### Computed volume per atom and maximum atomic spin moment of selected crystals of space group R-3m

The volume per atom and maximum atomic spin moment shown for the following 12 crystals of space group R-3m were obtained by calculation, with PBE+U as the method and VASP as the code. The column for mean atomic mass needs no calculation, since the formula determines it.

```
crystal      volume per atom (Å³)  mean atomic mass (u)  max. spin moment of an atom (μB)
GdTl2Pd9                     18.6                 127.0                              6.89
RbMn2O3                      18.3                  40.6                              4.60
Cs2FeS2O8                    17.0                  39.5                              3.80
K2ZrNi3F12                   16.6                  31.9                              1.84
Rb4Mg3MnF12                  15.7                  34.9                              4.68
K3Co2NiF9                    15.1                  31.0                              2.80
Gd3Co2Ni7                    14.7                  83.4                              6.99
Y3Mn2Bi3O14                  13.8                  55.8                              4.65
Li3CrAg2F8                   13.3                  31.5                              2.93
Mn3ZnAg2O8                   11.8                  41.0                              3.41
Co5SbO8                      11.2                  38.9                              2.70
MnCoO2                       10.5                  36.5                              4.61
```

The largest maximum atomic spin moment in the table belongs to Gd3Co2Ni7, at 6.99 μB, and the smallest to K2ZrNi3F12, at 1.84 μB. As a rule, the maximum atomic spin moment is larger where the mean atomic mass is higher, though the trend is not strict. For Mn3ZnAg2O8 and Rb4Mg3MnF12, the relation is reversed. The mean atomic mass of Mn3ZnAg2O8 is higher (41.0 u against 34.9 u), but its maximum atomic spin moment is smaller (3.41 μB against 4.68 μB).